For 10 crystals of space group P3m1 we calculated the volume per atom and Poisson's ratio with MACE-MPA-0, using MACE. The results are collected in the table below.

| crystal | volume per atom (Å³) | Poisson's ratio |
|---|---|---|
| ZrTaNb4N6 | 11.13 | 0.3116 |
| NiPtSi | 13.76 | 0.3747 |
| Si5SnPbC5 | 14.29 | 0.3188 |
| Mg2ZnCdAgAu | 18.82 | 0.3915 |
| GeSn3C2 | 20.00 | 0.3753 |
| GaIn3As2N2 | 20.81 | 0.3167 |
| Al2Ga4SbAs5 | 24.53 | 0.2982 |
| Mg4TeSeS2 | 26.92 | 0.3454 |
| In2AsP | 28.08 | 0.3140 |
| Hg6TeSe4S | 31.39 | 0.3516 |

The largest volume per atom in the table belongs to Hg6TeSe4S, and the smallest volume per atom belongs to ZrTaNb4N6. The Poisson's ratio and the volume per atom of these crystals do not follow each other in any clear way.